Results for films that contain aluminium, mean nearest-neighbour distance, surface energy, density of states near the Fermi level and work function

This table covers 15 films that contain aluminium. For each, the mean nearest-neighbour distance, surface energy, density of states near the Fermi level and work function were computed with LDA. CP2K 2026.2 was used.

| crystal | crystal structure | film | mean nearest-neighbour distance (Å) | surface energy (J/m²) | DOS within 0.2 eV of the Fermi level (states/eV per atom) | work function (eV) |
|---|---|---|---|---|---|---|
| Ti2AlMo(110) | Heusler | 8.9 Å | 2.618 | 2.4 | 1.00 | 4.683 |
| AlNi(11-20) | R-3m | 4.1 Å | 2.397 | 2.2 | 0.87 | 4.409 |
| ZrAl3(100) | I4/mmm | 5.9 Å | 2.729 | 2.0 | 0.66 | 4.348 |
| TiAl2Cu(100) | Pmn2_1 | 8.2 Å | 2.547 | 1.9 | 0.71 | 4.496 |
| Al3CoCu(11-20) | P3m1 | 6.1 Å | 2.377 | 1.9 | 0.53 | 4.797 |
| Al4Ni3(001) | C2/m | 13.6 Å | 2.354 | 1.8 | 0.51 | 4.454 |
| TiAl4(110) | C2/m | 9.0 Å | 2.639 | 1.5 | 0.64 | 4.248 |
| YAl(110) | CsCl type | 12.6 Å | 3.041 | 1.4 | 0.51 | 3.798 |
| AlCu(11-20) | R-3m | 6.9 Å | 2.499 | 1.4 | 0.37 | 4.542 |
| Al2CS(11-20) | R3m | 5.1 Å | 1.886 | 1.1 | 0.24 | 3.658 |
| Al6Ga(100) | C2/m | 4.7 Å | 2.740 | 1.0 | 0.45 | 4.213 |
| Al2GaAs3(001) | Immm | 16.8 Å | 2.552 | 1.0 | 0.49 | 4.665 |
| NaAlSi(100) | P4/nmm | 10.3 Å | 2.670 | 0.8 | 0.18 | 3.726 |
| GaAlP2(001) | Pmmn | 21.6 Å | 2.476 | 0.8 | 0.40 | 5.107 |
| AlBSb2(11-20) | R3m | 6.1 Å | 2.228 | 0.6 | 0.22 | 4.187 |

Of all entries, the density of states near the Fermi level of Ti2AlMo(110) is highest (1.00 states/eV per atom). That of NaAlSi(100) is lowest (0.18 states/eV per atom). The surface energy and the density of states near the Fermi level tend to rise together. A higher surface energy is mostly found with a higher density of states near the Fermi level. Against this tendency, the density of states near the Fermi level of AlCu(11-20) (0.37 states/eV per atom) is lower than that of Al2GaAs3(001) (0.49 states/eV per atom), although AlCu(11-20) has a higher surface energy (1.4 J/m² against 1.0 J/m²). If only the 3 crystals that contain titanium are taken, the mean density of states near the Fermi level is 0.78 states/eV per atom. For the others, the mean is 0.45 states/eV per atom.